## Calculated elastic constant C12, Debye temperature and elastic constant C11 for crystals that contain sulfur

The following 14 crystals that contain sulfur were calculated with SevenNet-l3i5+D3(BJ). The program was SevenNet. The table shows their elastic constant C12, Debye temperature and elastic constant C11.

| crystal | structure | C12 (GPa) | elastic Debye temperature (K) | C11 (GPa) |
|---|---|---|---|---|
| Cd3Hg3Se5S | P3m1 | 45.9 | 142.66 | 65.61 |
| Be3Cd3Se5S | P3m1 | 40.8 | 193.23 | 73.86 |
| ZnHgSeS | R3m | 42.8 | 170.15 | 74.03 |
| CdHgS2 | P3m1 | 52.5 | 162.77 | 75.09 |
| CdS | wurtzite | 52.4 | 187.48 | 75.39 |
| Cs2CdS2O6 | R-3m | 39.1 | 240.57 | 78.09 |
| ZnHgS2 | P3m1 | 53.0 | 205.74 | 83.27 |
| Zn2AlAgS4 | I-42m | 68.3 | 291.58 | 96.47 |
| SrS | rock salt | 22.1 | 306.83 | 113.57 |
| Ca4Al6SO12 | I-43m | 77.4 | 459.13 | 121.36 |
| Ba2Hf7S16 | R-3 | 62.6 | 273.65 | 130.31 |
| GaInS3 | R32 | 83.9 | 263.54 | 132.35 |
| Al6Cd4SO12 | I-43m | 83.7 | 383.57 | 135.89 |
| Mg4Al6SO12 | I-43m | 78.7 | 552.21 | 136.03 |

Of all entries, Mg4Al6SO12 has the highest Debye temperature (552.21 K). At the other end stands Cd3Hg3Se5S, with 142.66 K. Crystals with a higher Debye temperature tend to have a higher elastic constant C11 as well. The rule is not strict. Compare SrS and GaInS3. The Debye temperature of SrS is higher, at 306.83 K against 263.54 K. Yet its elastic constant C11 is lower: 113.57 GPa against 132.35 GPa.